Calculated minimum direct gap and effective electron mass of crystals of space group I-4m2

The following table gives the calculated minimum direct gap and effective electron mass of 14 crystals of space group I-4m2. The calculations were carried out with LDA in GPAW. All calculations were performed on structures that had been relaxed with PBEsol beforehand. The mean atomic mass given in the table is not a result of the calculations but follows directly from the formula.

```
crystal    minimum direct gap (eV)  mean atomic mass (u)  electron mass (mₑ)
Cd3Te2S                       0.36                104.08                0.04
KLiHgTe2                      0.43                100.37                0.07
Zn3Te2S                       0.92                 80.57                0.09
Al2InAs2P                     1.10                 58.27                0.09
AlIn2P3                       1.16                 58.26                0.10
KLiCdTe2                      1.20                 82.73                0.14
ZrSi2GeO8                     1.26                 29.00                0.37
KLiZnTe2                      1.48                 73.32                0.15
MgScSe2I                      1.54                 70.82                0.59
BaCu4PbO4                     1.59                 66.27                0.77
BaCaCu4O4                     1.69                 49.56                0.37
Mg3Te2S                       1.94                 60.03                0.20
KLiMgTe2                      2.10                 65.11                0.19
YTaSi2O8                      3.56                 37.83                1.85
```

At one end of the range lies YTaSi2O8, with a minimum direct gap of 3.56 eV, and at the other end lies Cd3Te2S, with a minimum direct gap of 0.36 eV. Crystals with a larger effective electron mass tend to have a larger minimum direct gap as well.

Comparison of MgScSe2I with KLiMgTe2 shows a departure from this pattern. The effective electron mass of MgScSe2I is larger (0.59 mₑ compared with 0.19 mₑ), whereas its minimum direct gap is smaller (1.54 eV compared with 2.10 eV). In the series KLiZnTe2 1.48 eV, KLiCdTe2 1.20 eV, KLiHgTe2 0.43 eV, in which a single element is replaced by the next one down its group, the minimum direct gap falls at each step. The mean minimum direct gap is 2.02 eV among the 4 crystals that contain oxygen and 1.22 eV among the remaining ones. Calculations of this kind do not show whether all of these crystals can be made, and some of them exist only on paper.